### Films that contain sulfur: calculated surface energy, work function, band gap and mean nearest-neighbour distance

The table below lists the surface energy, work function, band gap and mean nearest-neighbour distance of 8 films that contain sulfur, all calculated with PBEsol in GPAW 26.7.0.

```
crystal,crystal structure,film,surface energy (J/m²),work function (eV),band gap (eV),mean nearest-neighbour distance (Å)
CuSbS2(100),Pmn2_1,5.8 Å,0.33,4.292,0.0,2.37
GaInS3(001),C2/m,14.0 Å,0.68,5.639,0.0,2.35
ScS(110),rock salt,14.6 Å,1.15,3.134,0.0,2.53
BaTaS3(10-10),P6_3/mmc,17.6 Å,0.29,3.098,0.0,2.63
FeS2(100),Pnnm,6.6 Å,2.17,4.852,0.0,2.14
NbS2(001),rutile,6.6 Å,0.96,5.197,0.0,2.34
CuS2(001),Pa-3,8.6 Å,0.33,5.194,0.0,2.15
Pb3SeS2(11-20),P-3m1,6.3 Å,0.62,4.235,0.0,2.87
```

Crystals with a larger work function mostly show a smaller mean nearest-neighbour distance, even if a few do not follow this pattern. A counterexample is provided by GaInS3(001) and FeS2(100). With a work function of 5.639 eV, GaInS3(001) lies above FeS2(100) at 4.852 eV, but its mean nearest-neighbour distance, at 2.35 Å, is larger than the 2.14 Å found for FeS2(100). In this set, no crystal exceeds Pb3SeS2(11-20) in mean nearest-neighbour distance (2.87 Å), and none falls below FeS2(100) (2.14 Å). With a work function of 4.292 eV for CuSbS2(100) and 4.235 eV for Pb3SeS2(11-20), the two crystals are close in this respect, but their mean nearest-neighbour distance values of 2.37 Å and 2.87 Å are clearly apart.